### Table of formation energy and lattice parameter b: crystals of space group P222

Listed here are the formation energy and lattice parameter b of 11 crystals of space group P222, as obtained from PBEsol calculations run in VASP.

```
crystal      formation energy (eV/atom)   b (Å)
GaInCdS4                         −0.636  5.5621
Mg5Cd3S8                         −1.116  5.7259
GaInCdSe4                        −0.550  5.7817
CsRbY2Cd2N4                      −0.296  6.1416
CsYCdN2                          −0.310  6.1440
In4Sb2AsP                        −0.092  6.2841
Mg5Cd3Te8                        −0.653  6.4650
SiGeSnPb5                         0.336  6.5078
AlInB2Sb4                         0.569  6.7006
AlInAu2Sb4                        0.043  7.7049
AlGa2InSb4                        0.019  7.8328
```

On the whole, a larger lattice parameter b goes together with a higher formation energy in this table. Compare Mg5Cd3Te8 with CsRbY2Cd2N4. The lattice parameter b of Mg5Cd3Te8 is larger (6.4650 Å against 6.1416 Å), while its formation energy is lower (−0.653 eV/atom against −0.296 eV/atom), contrary to the tendency.

Compare Mg5Cd3Te8 and SiGeSnPb5. Their lattice parameter b is close (6.4650 Å against 6.5078 Å), their formation energy is not (−0.653 eV/atom against 0.336 eV/atom). The 3 crystals that contain aluminium have a mean lattice parameter b of 7.4128 Å. For the others, the mean is 6.0765 Å. The largest lattice parameter b in the table belongs to AlGa2InSb4, at 7.8328 Å. The smallest belongs to GaInCdS4, at 5.5621 Å. Calculations of this kind do not show whether all of these crystals can be made, and some of them exist only on paper.